Calculated density of states near the Fermi level and maximum atomic spin moment of crystals that contain vanadium

The table below holds the density of states near the Fermi level and maximum atomic spin moment of 15 crystals that contain vanadium, obtained from optB88-vdW calculations performed in VASP 6.6.1. Before the calculations, each crystal structure was relaxed with PBEsol.

```
crystal     structure  DOS within 0.2 eV of the Fermi level (states/eV per atom)  max. spin moment of an atom (μB)
VSbO4           I-4m2                                                      0.339                              1.63
VNF              Cmmm                                                      0.372                              0.88
LaYV2O6         P-3m1                                                      0.457                              1.62
SrVBi2         I4/mmm                                                      0.545                              2.55
NbVO4            Cmmm                                                      0.552                              1.48
NbVO4           I-4m2                                                      0.553                              1.65
VAlN2           P-4m2                                                      0.616                              1.53
Hf2VRu3Si3       Amm2                                                      0.626                              0.76
Zr2VRu3Si3       Amm2                                                      0.641                              0.74
SrVSb2         I4/mmm                                                      0.664                              0.45
VMnB2            Amm2                                                      0.700                              1.33
Ta2VRu3Si3       Amm2                                                      0.758                              0.33
V2MnFe         P4/mmm                                                      0.951                              0.62
V2CoNiSi2       P-4m2                                                      1.069                              0.29
VCo2             Immm                                                      1.452                              0.66
```

Among these crystals, the density of states near the Fermi level of VCo2 is highest, at 1.452 states/eV per atom. That of VSbO4 is lowest, at 0.339 states/eV per atom. A higher density of states near the Fermi level mostly goes with a smaller maximum atomic spin moment.

NbVO4 (I-4m2) departs from this trend: its density of states near the Fermi level of 0.553 states/eV per atom exceeds the 0.372 states/eV per atom of VNF, yet its maximum atomic spin moment of 1.65 μB is larger than the 0.88 μB of VNF. The 4 crystals that contain oxygen have a mean density of states near the Fermi level of 0.475 states/eV per atom, the others one of 0.763 states/eV per atom.